Below are change in volume per atom and distance to the site's neighbours of 9 point defects in crystals that contain aluminium. All values were calculated with PET-OMat-S in UPET.

```
crystal    crystal structure                      defect  change in volume (%)  mean distance to neighbours (Å)
VAlO4                  I-4m2  Zn-doped, cell of 30 atoms                 2.919                             2.08
AlInS3                   R-3  Sn-doped, cell of 30 atoms                 2.803                             2.60
AlGa2AsP2               P3m1  Sn-doped, cell of 24 atoms                 2.323                             2.61
Al2Cu                 I4/mcm                    3.12% Na                 1.375                             3.07
Sc2AlGaO6                 R3  Ca-doped, cell of 40 atoms                 0.765                             2.32
AlN              zinc blende                     3.7% Co                 0.350                             1.96
Al3Rh             Cu3Au type  Ga-doped, cell of 32 atoms                 0.170                             2.75
NbAl3                 I4/mmm                    11.1% Mn                −0.968                             2.79
Al4Sb3P                P-43m  Ge-doped, cell of 32 atoms                −1.127                             2.48
```

Distance to the site's neighbours and change in volume per atom are not clearly related here. Of all entries, Al2Cu with 3.12% Na has the largest distance to the site's neighbours, 3.07 Å, and AlN with 3.7% Co the smallest distance to the site's neighbours, 1.96 Å.